# Fluorine-doped crystals: maximum atomic spin moment and gap between filled and empty levels

Listed below are maximum atomic spin moment and gap between filled and empty levels of 10 fluorine-doped crystals. Every value was calculated with PBEsol using Quantum ESPRESSO 7.5.

```
crystal    crystal structure                     defect  max. spin moment of an atom (μB)  gap between filled and empty levels (eV)
Ba2LaRuO6                P-1  F-doped, cell of 40 atoms                              1.32                                       0.0
NbSi2BiO8              I-4m2  F-doped, cell of 36 atoms                              0.20                                       0.0
GeO2                P4_12_12  F-doped, cell of 24 atoms                              0.13                                       0.4
TiSiO4                    P2  F-doped, cell of 36 atoms                              0.29                                       0.1
NaO                    P-62m  F-doped, cell of 36 atoms                              0.21                                       0.0
LaB2ClO4                 P-1  F-doped, cell of 32 atoms                              0.16                                       1.0
ZnHgSeSO8                 Pm  F-doped, cell of 24 atoms                              0.15                                       0.0
SiO2                  P3_221  F-doped, cell of 27 atoms                              0.09                                       1.5
Li3PO4                Pmn2_1  F-doped, cell of 32 atoms                              0.12                                       1.1
LiTaO3                  Cmcm  F-doped, cell of 30 atoms                              0.13                                       0.3
```

The maximum atomic spin moment and the gap between filled and empty levels tend to move in opposite directions: a crystal whose maximum atomic spin moment is larger usually has a smaller gap between filled and empty levels. Compare F-doped TiSiO4 with F-doped ZnHgSeSO8: F-doped TiSiO4 has the larger maximum atomic spin moment, 0.29 μB against 0.15 μB, and still its gap between filled and empty levels (0.1 eV) is larger than that of F-doped ZnHgSeSO8 (0.0 eV).